The table below lists the Poisson's ratio, shear modulus and minimum optical phonon frequency of 10 crystals of space group C2/c, all calculated with SevenNet-l3i5 in SevenNet.

```
crystal,Poisson's ratio,shear modulus (GPa),min. optical phonon at Γ (cm⁻¹)
In2CuSn2,0.42,8.0,31.47
Sr3Si2Sb4,0.30,14.0,29.50
GdNbSe4,0.36,18.2,52.70
MgTeH2O5,0.26,21.8,54.52
GdNbS4,0.33,25.6,64.11
YTaS4,0.32,27.8,70.10
Ca2In2O5,0.31,44.2,-177.28
LuTiSi2O7,0.36,44.9,67.61
Co5B2,0.35,80.6,103.46
Fe5B2,0.31,82.5,104.50
```

On the whole, the shear modulus and the minimum optical phonon frequency go up together: a higher shear modulus tends to come with a higher minimum optical phonon frequency. Ca2In2O5 and GdNbSe4 go the other way. Although the shear modulus of Ca2In2O5 (44.2 GPa) is higher than that of GdNbSe4 (18.2 GPa), the minimum optical phonon frequency of Ca2In2O5 (-177.28 cm⁻¹) is lower than that of GdNbSe4 (52.70 cm⁻¹). Ca2In2O5 and LuTiSi2O7 have nearly the same shear modulus (44.2 GPa and 44.9 GPa), but clearly different minimum optical phonon frequencies (-177.28 cm⁻¹ and 67.61 cm⁻¹).

The table lists imaginary phonon frequencies as negative values. Any of those means this form of the structure is not stable.